Defect formation energy, gap between filled and empty levels and maximum shift of a host atom of point defects in crystals that contain aluminium

I calculated the defect formation energy, gap between filled and empty levels and maximum shift of a host atom of 12 point defects in crystals that contain aluminium with PBEsol, running VASP, and set out the values in the table below.

```json
[
  {"crystal": "Sc3Al3GaIn4BN12", "crystal structure": "P3", "defect": "In vacancy (site 3 of 4), cell of 23 atoms", "defect formation energy (eV)": 6.19, "gap between filled and empty levels (eV)": 0.220, "max. shift of a host atom (Å)": 0.12},
  {"crystal": "AlGa2InAs4", "crystal structure": "Pm", "defect": "In-on-Ga antisite (site 1 of 2), cell of 32 atoms", "defect formation energy (eV)": 0.29, "gap between filled and empty levels (eV)": 0.240, "max. shift of a host atom (Å)": 0.14},
  {"crystal": "AlGa2AsP2", "crystal structure": "Imm2", "defect": "As-on-Ga antisite (next to 4 P), cell of 30 atoms", "defect formation energy (eV)": 2.30, "gap between filled and empty levels (eV)": 0.445, "max. shift of a host atom (Å)": 0.15},
  {"crystal": "ScAlIn2O6", "crystal structure": "R3", "defect": "Al-on-Sc antisite, cell of 40 atoms", "defect formation energy (eV)": 1.56, "gap between filled and empty levels (eV)": 2.401, "max. shift of a host atom (Å)": 0.15},
  {"crystal": "Al2InB5N8", "crystal structure": "I-4m2", "defect": "In-on-Al antisite, cell of 32 atoms", "defect formation energy (eV)": 4.89, "gap between filled and empty levels (eV)": 2.514, "max. shift of a host atom (Å)": 0.17},
  {"crystal": "AlTlSeS", "crystal structure": "R3m", "defect": "Tl-on-Al antisite, cell of 28 atoms", "defect formation energy (eV)": 2.47, "gap between filled and empty levels (eV)": 0.029, "max. shift of a host atom (Å)": 0.23},
  {"crystal": "Al2GaSb2As", "crystal structure": "Imm2", "defect": "Ga-on-Sb antisite, cell of 30 atoms", "defect formation energy (eV)": 1.75, "gap between filled and empty levels (eV)": 0.000, "max. shift of a host atom (Å)": 0.27},
  {"crystal": "Zn2AlGa3O8", "crystal structure": "R-3m", "defect": "O vacancy (next to 1 Al, 2 Ga and 1 Zn), cell of 27 atoms", "defect formation energy (eV)": 5.20, "gap between filled and empty levels (eV)": 1.550, "max. shift of a host atom (Å)": 0.34},
  {"crystal": "Al3GaInP5", "crystal structure": "R3m", "defect": "H interstitial, cell of 31 atoms", "defect formation energy (eV)": 1.56, "gap between filled and empty levels (eV)": 0.000, "max. shift of a host atom (Å)": 0.35},
  {"crystal": "ScAlCu2O4", "crystal structure": "P2/m", "defect": "Al vacancy, cell of 31 atoms", "defect formation energy (eV)": 8.44, "gap between filled and empty levels (eV)": 0.000, "max. shift of a host atom (Å)": 0.39},
  {"crystal": "Al3InSb4", "crystal structure": "P-43m", "defect": "In vacancy, cell of 31 atoms", "defect formation energy (eV)": 2.10, "gap between filled and empty levels (eV)": 0.000, "max. shift of a host atom (Å)": 0.48},
  {"crystal": "AlGa5As2N4", "crystal structure": "P3m1", "defect": "As vacancy (next to 3 Al and 1 Ga), cell of 35 atoms", "defect formation energy (eV)": -0.89, "gap between filled and empty levels (eV)": 0.000, "max. shift of a host atom (Å)": 0.51}
]
```

Among the crystals that contain oxygen, of which there are 3, the gap between filled and empty levels averages 1.317 eV, while among the rest it averages 0.383 eV. On the whole, crystals with a larger gap between filled and empty levels have a smaller maximum shift of a host atom, although there are exceptions. A counterexample: the In-on-Al antisite in Al2InB5N8 (gap between filled and empty levels 2.514 eV, maximum shift of a host atom 0.17 Å) and the In vacancy in Sc3Al3GaIn4BN12 (gap between filled and empty levels 0.220 eV, maximum shift of a host atom 0.12 Å). The gap between filled and empty levels of the In-on-Al antisite in Al2InB5N8 is larger, yet its maximum shift of a host atom is larger. All defect energies refer to neutral defects, with atoms exchanged with the pure elements.